Layer spacing, mean nearest-neighbour distance, effective electron mass and electron affinity for a set of sheets that contain tin

Below, 10 sheets that contain tin are compared by their layer spacing, mean nearest-neighbour distance, effective electron mass and electron affinity. Every entry is a calculated result, obtained with r2SCAN+rVV10 in VASP.

```
crystal,form,layer spacing (Å),mean nearest-neighbour distance (Å),electron mass (mₑ),electron affinity (eV)
SnBiSbTe4,2 layers,14.09,3.055,0.13,4.31
GeSnSb4Te8,2 layers,13.91,3.001,0.09,4.25
SnSe,2 layers,5.77,2.723,0.18,3.49
SnSe2,2 layers,6.26,2.711,0.31,5.32
SnS2,5 layers,5.97,2.571,0.38,5.19
PtSnSe4,3 layers,5.96,2.553,0.42,5.01
PtSnSe2S2,3 layers,5.80,2.468,0.56,4.88
SnPS3,2 layers,6.44,2.201,0.73,4.08
MgSnP2S6,2 layers,6.57,2.176,0.63,3.79
HfSnO3,2 layers,6.83,2.087,0.87,2.53
```

Crystals with a larger effective electron mass tend to have a smaller mean nearest-neighbour distance. SnBiSbTe4 and GeSnSb4Te8 run against this tendency. SnBiSbTe4 has the larger effective electron mass (0.13 mₑ against 0.09 mₑ), yet its mean nearest-neighbour distance is larger (3.055 Å against 3.001 Å). The mean effective electron mass is 0.57 mₑ for the 4 crystals that contain sulfur. It is 0.33 mₑ for all other crystals in the table.